# Crystals of space group Pmm2: density and volume per atom

The calculations cover 13 crystals of space group Pmm2. They were run with PBE in the unnamed code. The table collects the resulting density and volume per atom. The column for mean atomic mass comes from the chemical formula alone.

```
crystal	density (g/cm³)	mean atomic mass (u)	volume per atom (Å³)
Na3PdB	2.6	37	23.72
Al5As	3.0	35	19.34
ZnS	3.2	49	25.27
Al2O3	3.4	20	9.83
GaAl3As4	4.0	56	23.55
ZrAl3B3N	4.2	27	10.84
ZnBe3Se4	4.5	51	18.78
Ca2Sn2N	4.7	66	23.43
AlGa5As6	4.8	69	23.67
GaAs	5.9	72	20.21
In2SbAs	6.3	107	28.21
In3Sb2As	6.6	110	27.98
TlHg3S2	7.0	145	34.21
```

A higher mean atomic mass usually means a higher density in this table. The link is a tendency, not an exact one. One exception is Na3PdB against Al2O3. Na3PdB has the higher mean atomic mass (37 u against 20 u). Yet its density is lower: 2.6 g/cm³ against 3.4 g/cm³.

Density is mean atomic mass divided by volume per atom. Na3PdB has the heavier atoms. But its volume per atom is 23.72 Å³, compared with 9.83 Å³ for Al2O3. That larger volume makes Na3PdB the less dense crystal. TlHg3S2 has the highest density here, 7.0 g/cm³. Na3PdB has the lowest, 2.6 g/cm³.